Surface energy and mean nearest-neighbour distance across films that contain sulfur

This table lists the surface energy and mean nearest-neighbour distance of 11 films that contain sulfur. We calculate all values with MACE-MPA-0+D3(BJ) in MACE.

\begin{tabular}{lrrrr}
\hline
crystal & crystal structure & film & surface energy (J/m²) & mean nearest-neighbour distance (Å) \\
\hline
GeS2(10-11) & P3\_221 & 8.0 Å & 0.537 & 2.20 \\
LiGaS2(100) & Pmn2\_1 & 9.5 Å & 0.546 & 2.23 \\
ZnS(110) & zinc blende & 7.7 Å & 0.700 & 2.29 \\
ZnHgSeS(11-20) & R3m & 4.1 Å & 0.375 & 2.38 \\
Ga2GeS(110) & I-42d & 7.9 Å & 0.699 & 2.39 \\
BaS2(010) & C2/c & 7.2 Å & 0.816 & 2.44 \\
Ga4CdSb4S(11-20) & R3m & 6.4 Å & 0.613 & 2.55 \\
InS(010) & Pnnm & 21.4 Å & 0.845 & 2.55 \\
InCdSbS(11-20) & R3m & 11.0 Å & 0.457 & 2.60 \\
BiSI(010) & Pnma & 8.3 Å & 0.446 & 2.73 \\
Na2S(110) & antifluorite & 7.0 Å & 0.639 & 2.76 \\
\hline
\end{tabular}

Na2S(110) has the largest mean nearest-neighbour distance in the table, at 2.76 Å, and GeS2(10-11) has the smallest, at 2.20 Å. Knowing the surface energy of a crystal here tells little about its mean nearest-neighbour distance.